**Bulk modulus, volume per atom and lattice parameter b of crystals of space group P2/m that contain fluorine**

The table below lists the bulk modulus, volume per atom and lattice parameter b of 6 crystals of space group P2/m that contain fluorine, which we calculate with SevenNet-0 in SevenNet 0.13.0.

```
crystal,bulk modulus (GPa),volume per atom (Å³),b (Å)
Mn2ZnCoF8,87.03,13.0,3.2738
Mn3ZnF8,82.25,13.4,3.3062
NaLiSc2F8,59.40,12.2,3.7536
CsRbBi2F8,40.33,19.6,4.2188
Y4P3F3,72.18,22.2,4.2573
Y4As3F3,67.40,23.6,4.3220
```

In most cases, a larger lattice parameter b goes together with a larger volume per atom. Compare NaLiSc2F8 with Mn2ZnCoF8: NaLiSc2F8 has the larger lattice parameter b, 3.7536 Å against 3.2738 Å, while its volume per atom of 12.2 Å³ is smaller than the 13.0 Å³ of Mn2ZnCoF8. The lattice parameter b ranges from 3.2738 Å for Mn2ZnCoF8 to 4.3220 Å for Y4As3F3.